The table below lists the mean nearest-neighbour distance, formation energy and density of states near the Fermi level of 17 crystals that contain strontium, calculated with PBEsol in VASP 6.6.1. Unlike the other columns, the mean atomic mass is derived from the formula rather than from the calculations.

```
crystal,mean nearest-neighbour distance (Å),formation energy (eV/atom),DOS within 0.2 eV of the Fermi level (states/eV per atom),mean atomic mass (u)
Ba3Sr (P6_3/mmc),4.3098,0.01,1.60,124.90
Sr2Hg (I4/mmm),3.3743,-0.42,0.79,125.28
Na5Sr2Bi3 (I4/mmm),3.3286,-0.51,0.03,91.71
SrCdCuPd (F-43m),2.9709,-0.13,0.38,92.50
SrZrPd2As2 (R3m),2.6320,-0.83,0.12,90.25
Sr3Zr3In2N2 (P-4m2),2.5228,-0.61,0.57,79.42
Sr2NiMoS6 (Fm-3m),2.4818,-0.91,0.76,52.22
BaSrIr2O6 (P4/mmm),2.1490,-1.58,0.81,70.54
Sr2TiNbO6 (P4/mmm),2.1238,-3.15,0.19,41.20
Sr2FeBiO6 (P4/mmm),2.1098,-1.89,0.21,53.61
SrCuO2 (P4/mmm),2.1091,-1.81,0.18,45.79
Sr2NbFeO6 (P4/mmm),2.0924,-2.64,0.28,42.00
SrCaFeBiO6 (F-43m),2.0897,-1.87,0.29,48.85
SrTi3O6 (P4/mmm),2.0630,-2.80,0.45,32.72
SrFeO3 (cubic perovskite),2.0548,-2.11,0.22,38.29
SrYCo4C4 (F222),2.0530,-0.13,0.68,46.03
SrCaRu2O6 (Imm2),2.0517,-1.91,0.56,42.58
```

Of the crystals listed, Ba3Sr has the highest formation energy, at 0.01 eV/atom, and Sr2TiNbO6 has the lowest, at -3.15 eV/atom. As a rule, though with some exceptions, the formation energy is higher for crystals whose mean atomic mass is higher. Compared with SrYCo4C4, SrZrPd2As2 has a higher mean atomic mass (90.25 u versus 46.03 u) but a lower formation energy (-0.83 eV/atom versus -0.13 eV/atom), contrary to the general pattern. For the 9 crystals that contain oxygen, the mean formation energy comes to -2.20 eV/atom, whereas the other crystals average -0.44 eV/atom.